Notes on crystals of space group Cmce that contain oxygen: band gaps

This table gives the band gaps of 7 crystals of space group Cmce that contain oxygen. The values are results of calculations with HSE06 in VASP. The crystal structures had been relaxed beforehand with r2SCAN. The column for mean atomic mass is taken from the formula alone, not from the calculations.

```
crystal  mean atomic mass (u)  band gap (eV)
Sr2SnO4                  51.1           4.61
GeO                      44.3           2.86
Bi2TeO6                  71.3           2.79
LaSO                     62.3           2.55
LaSeO                    78.0           1.42
YTeO                     77.5           0.00
CuO                      39.8           0.00
```

Knowing the band gap of a crystal in this table does not tell us much about its mean atomic mass.